The following 7 crystals of space group P4/nmm were calculated with PBEsol. The program was the unnamed code. The table shows their phonon-limited resistivity at 300 K and c-axis Drude plasma energy.

\begin{tabular}{lrr}
\hline
crystal & resistivity from phonons at 300 K (μΩ cm) & c-axis Drude plasma energy (eV) \\
\hline
TiGeSb & 21 & 2.287 \\
TiNbCu & 24 & 3.698 \\
RuSiGe & 30 & 4.022 \\
Nb2Pd & 21 & 4.083 \\
ZrAu & 14 & 4.136 \\
ZrAg & 15 & 4.373 \\
ZrCu & 17 & 4.515 \\
\hline
\end{tabular}

An inverse trend is visible. Crystals with a higher phonon-limited resistivity at 300 K mostly show a lower c-axis Drude plasma energy. Not every pair follows this. RuSiGe has a phonon-limited resistivity at 300 K of 30 μΩ cm, and TiGeSb one of 21 μΩ cm. The c-axis Drude plasma energy of RuSiGe is higher, however, at 4.022 eV compared with 2.287 eV.

ZrCu and ZrAu also run against the tendency. With 17 μΩ cm, the phonon-limited resistivity at 300 K of ZrCu is higher than the 14 μΩ cm of ZrAu. The c-axis Drude plasma energy of ZrCu, at 4.515 eV, is higher than that of ZrAu, at 4.136 eV. Of all entries, ZrCu has the highest c-axis Drude plasma energy (4.515 eV). At the other end stands TiGeSb, with 2.287 eV.